Table of density and mean nearest-neighbour distance for crystals that contain ruthenium

The table covers 7 crystals that contain ruthenium. Each row gives the density and mean nearest-neighbour distance as calculated with PBEsol in GPAW.

| crystal | structure | density (g/cm³) | mean nearest-neighbour distance (Å) |
|---|---|---|---|
| RuW | Amm2 | 16.20 | 2.6581 |
| LiRu2W | Heusler | 12.20 | 2.5894 |
| AgRu | CsCl type | 11.62 | 2.6869 |
| La2InRu6Si3 | Pmm2 | 8.64 | 2.5701 |
| RuGe | P6_3/mmc | 7.95 | 2.3993 |
| AlRu | R-3m | 7.69 | 2.5666 |
| Sr2ZrRuO6 | P4/mmm | 5.94 | 2.1486 |

There is a tendency for the mean nearest-neighbour distance to be larger where the density is higher. RuW and AgRu go against this: the density of RuW is higher (16.20 g/cm³ against 11.62 g/cm³), yet its mean nearest-neighbour distance is smaller (2.6581 Å against 2.6869 Å). The mean nearest-neighbour distance ranges from 2.1486 Å for Sr2ZrRuO6 up to 2.6869 Å for AgRu.